The table below gathers 9 crystals of space group Pc that contain tin and gives their lattice parameter b and lattice parameter a, all calculated with PET-OMat-S in UPET 0.3.1.

```
crystal      b (Å)  a (Å)
HfZn2SnN4   6.7947   5.49
Mg2SiSnN4   6.7776   5.29
Zn2GeSnN4   6.6734   5.40
La2ZnCu2Sn  6.5712   6.36
HfSnS4      6.3432   6.12
La2ZnAg2Sn  6.1234   6.07
La2ZnPd2Sn  6.0024   6.14
Zn2SiSnN4   5.6043   5.31
ZrSnO4      5.0554   5.22
```

Comparing the lattice parameter b with the lattice parameter a reveals no obvious pattern among these crystals. Averaged over the 3 crystals that contain lanthanum, the lattice parameter a comes to 6.19 Å. The remaining crystals average 5.47 Å.

Calculations like these do not establish that every crystal listed can be made, and some exist only as theoretical proposals.